I calculated the band gaps of 11 crystals that contain tungsten with r2SCAN+rVV10, using VASP, and the values are collected in the table below. I should mention that the geometries were relaxed beforehand with rev-vdW-DF2. The column with the mean atomic mass is taken from the formula, not from the calculations.

| crystal | band gap (eV) | mean atomic mass (u) |
|---|---|---|
| ZrWTe3Se (P3m1) | 0.000 | 122.8 |
| W2TeSe3 (P3m1) | 0.953 | 122.0 |
| WMo3Te6Se2 (Pm) | 0.830 | 116.3 |
| HfWSe4 (P3m1) | 0.000 | 113.0 |
| WMo3Te6S2 (Imm2) | 0.564 | 108.5 |
| PtWSnSe6 (P3m1) | 0.000 | 107.9 |
| WMoSe4 (Pmma) | 0.976 | 99.3 |
| W2Sn3Se5S5 (P3m1) | 0.000 | 85.3 |
| ReWO6 (Amm2) | 0.000 | 58.3 |
| WMo3O8 (P-6m2) | 0.581 | 50.0 |
| WMoO6 (P2_1/m) | 1.424 | 47.0 |

Split by whether they contain molybdenum, the crystals give mean band gaps of 0.875 eV (those 5) and 0.159 eV (the rest). Band gap and mean atomic mass don't seem to be connected here in any obvious way.